**Calculated mean nearest-neighbour distance and surface energy for films with (001) faces**

The mean nearest-neighbour distance and surface energy shown for the following 12 films with (001) faces were obtained by calculation, with CHGNet 0.3.0+D3(BJ) as the method and the chgnet package as the code.

```json
[
  {"crystal": "BaTiAg2Se4(001)", "crystal structure": "I222", "film": "8.4 Å", "mean nearest-neighbour distance (Å)": 2.5649, "surface energy (J/m²)": 0.4},
  {"crystal": "RhSi(001)", "crystal structure": "P2_13", "film": "9.4 Å", "mean nearest-neighbour distance (Å)": 2.4485, "surface energy (J/m²)": 1.3},
  {"crystal": "CdS2(001)", "crystal structure": "Pa-3", "film": "15.7 Å", "mean nearest-neighbour distance (Å)": 2.2955, "surface energy (J/m²)": 0.4},
  {"crystal": "ScInO3(001)", "crystal structure": "C2/m", "film": "13.1 Å", "mean nearest-neighbour distance (Å)": 2.0891, "surface energy (J/m²)": 0.8},
  {"crystal": "NaZnF3(001)", "crystal structure": "Pnma", "film": "8.1 Å", "mean nearest-neighbour distance (Å)": 2.0677, "surface energy (J/m²)": 0.6},
  {"crystal": "GeSnO4(001)", "crystal structure": "P-42_1m", "film": "12.2 Å", "mean nearest-neighbour distance (Å)": 1.9293, "surface energy (J/m²)": 1.9},
  {"crystal": "HfTiO4(001)", "crystal structure": "C2/m", "film": "19.4 Å", "mean nearest-neighbour distance (Å)": 1.9040, "surface energy (J/m²)": 0.7},
  {"crystal": "TaAlO4(001)", "crystal structure": "P2/c", "film": "7.3 Å", "mean nearest-neighbour distance (Å)": 1.8675, "surface energy (J/m²)": 1.5},
  {"crystal": "SiGeO4(001)", "crystal structure": "P-42_1m", "film": "16.7 Å", "mean nearest-neighbour distance (Å)": 1.8001, "surface energy (J/m²)": 2.1},
  {"crystal": "CdSe2O5(001)", "crystal structure": "C2/c", "film": "7.8 Å", "mean nearest-neighbour distance (Å)": 1.7813, "surface energy (J/m²)": 0.3},
  {"crystal": "Si2GeN4(001)", "crystal structure": "P2_1/m", "film": "13.6 Å", "mean nearest-neighbour distance (Å)": 1.7466, "surface energy (J/m²)": 2.0},
  {"crystal": "NaBF4(001)", "crystal structure": "Cmcm", "film": "10.3 Å", "mean nearest-neighbour distance (Å)": 1.5592, "surface energy (J/m²)": 0.2}
]
```

At 2.1 J/m², the surface energy of SiGeO4(001) is the highest in the set. At the other end is NaBF4(001), with 0.2 J/m². There is no clear connection between the mean nearest-neighbour distance and the surface energy of these crystals. A similar mean nearest-neighbour distance does not mean a similar surface energy. For CdSe2O5(001) and Si2GeN4(001), the mean nearest-neighbour distance is 1.7813 Å and 1.7466 Å, while the surface energy is 0.3 J/m² and 2.0 J/m². Taking only the 3 crystals that contain germanium, the surface energy averages 2.0 J/m². The remaining crystals average 0.7 J/m².